# Band gap and mean nearest-neighbour distance for crystals of space group C2 that contain sulfur

Each of the 12 crystals of space group C2 that contain sulfur below appears with its band gap and mean nearest-neighbour distance, computed with PBEsol in GPAW. Band gaps calculated with PBEsol are usually smaller than measured ones.

| crystal | band gap (eV) | mean nearest-neighbour distance (Å) |
|---|---|---|
| In2Cu2Se3S | 0.000 | 2.38 |
| Ti2FeSeS2 | 0.000 | 2.42 |
| GeSnTe2S2 | 0.405 | 2.39 |
| Ga2Ag2SeS3 | 0.773 | 2.37 |
| GaIn3Cd2S8 | 0.895 | 2.40 |
| Zn4Te2SeS | 0.923 | 2.44 |
| Ga3InCd2S8 | 1.045 | 2.33 |
| Ge2SnS6 | 1.433 | 2.26 |
| Al2Cu2SeS3 | 1.472 | 2.29 |
| ScAlCdTe2S2 | 1.669 | 2.43 |
| Si2GeS6 | 1.706 | 2.16 |
| K6HS2Cl | 2.241 | 2.84 |

A close match in mean nearest-neighbour distance does not mean a close match in band gap: Ti2FeSeS2 and ScAlCdTe2S2 have 2.42 Å and 2.43 Å, but 0.000 eV and 1.669 eV. No clear connection between mean nearest-neighbour distance and band gap appears in these data.